# Computed values of minimum direct gap, density and effective electron mass for crystals that contain lead

For 9 crystals that contain lead, the table gives the minimum direct gap, density and effective electron mass as calculated with PBEsol in VASP.

```
crystal       structure  minimum direct gap (eV)  density (g/cm³)  electron mass (mₑ)
Rb2SnPbI6        P4/mmm                     0.56              4.4               0.106
K2PbO3             Cmcm                     1.13              4.9               0.437
CsLiPb2Br6       P4/mmm                     1.50              4.3               0.200
SrZrSnPbO6       P4/mmm                     2.31              7.2               0.429
HfSnPb2O6         Fm-3m                     2.54              9.8               0.276
Nb2Sn2Pb4O13       Imm2                     1.85              8.1               0.347
HfAl2PbO6        P4/mmm                     2.99              8.8               0.482
Ba2WPbO6           I4/m                     1.95              8.0               0.659
Ta2Sn2Pb4O13       Imm2                     1.85              9.1               0.332
```

As a tendency, the density is higher in those crystals whose minimum direct gap is larger. Compare SrZrSnPbO6 and Ta2Sn2Pb4O13: the first has the larger minimum direct gap, 2.31 eV against 1.85 eV, but its density is lower, 7.2 g/cm³ against 9.1 g/cm³. Of the crystals in the table, HfSnPb2O6 has the highest density, 9.8 g/cm³, and CsLiPb2Br6 the lowest density, 4.3 g/cm³.